**Values of formation energy and refractive index for crystals of three elements**

We calculated formation energy and refractive index for 6 crystals of three elements. The method was PBEsol and the program was Quantum ESPRESSO. The results are collected in the table below. One column needs no calculation at all. The mean atomic mass comes straight from the chemical formula.

| crystal | formation energy (eV/atom) | mean atomic mass (u) | long-wavelength refractive index |
|---|---|---|---|
| AlB3N4 (Amm2) | −1.10 | 14 | 2.180 |
| AlBN2 (R3m) | −1.06 | 16 | 2.199 |
| ScNbF8 (Amm2) | −3.42 | 29 | 1.681 |
| Mg2SO (P4/mmm) | −1.77 | 24 | 2.152 |
| KNa3I4 (Pm-3m) | −1.45 | 77 | 1.824 |
| ZnGeN2 (I-42d) | −0.33 | 42 | 2.478 |

On the whole, a higher refractive index goes with a higher formation energy in this table. A few crystals may not follow this. The tendency does not hold everywhere. Take Mg2SO and KNa3I4. The refractive index of Mg2SO is 2.152 and that of KNa3I4 is 1.824, so Mg2SO has the higher refractive index. Even so, the formation energy of Mg2SO is lower than that of KNa3I4, −1.77 eV/atom compared with −1.45 eV/atom. The highest formation energy in this set belongs to ZnGeN2, and the lowest formation energy belongs to ScNbF8. Their values are −0.33 eV/atom and −3.42 eV/atom.